For each of 8 crystals of space group Pnma, the table lists the volume per atom, band gap and density. These are computed values, obtained with HSE06 as implemented in the unnamed code.

| crystal | volume per atom (Å³) | band gap (eV) | density (g/cm³) |
|---|---|---|---|
| CsGeBr3 | 35.59 | 3.3 | 4.2 |
| CsSnBr3 | 38.50 | 3.2 | 4.2 |
| Sc2O3 | 10.31 | 4.0 | 4.4 |
| CsPbBr3 | 39.59 | 3.7 | 4.9 |
| BaSn2 | 36.97 | 0.4 | 5.6 |
| CaPb2 | 31.27 | 0.0 | 8.0 |
| MoAs | 15.88 | 0.0 | 8.9 |
| RuGe | 14.46 | 0.0 | 10.0 |

If one sorts the crystals by band gap, the density mostly moves the other way: a larger band gap tends to come with a lower density. Compare CsPbBr3 with CsSnBr3. The band gap of CsPbBr3 is larger (3.7 eV against 3.2 eV), while its density is higher (4.9 g/cm³ against 4.2 g/cm³), contrary to the tendency.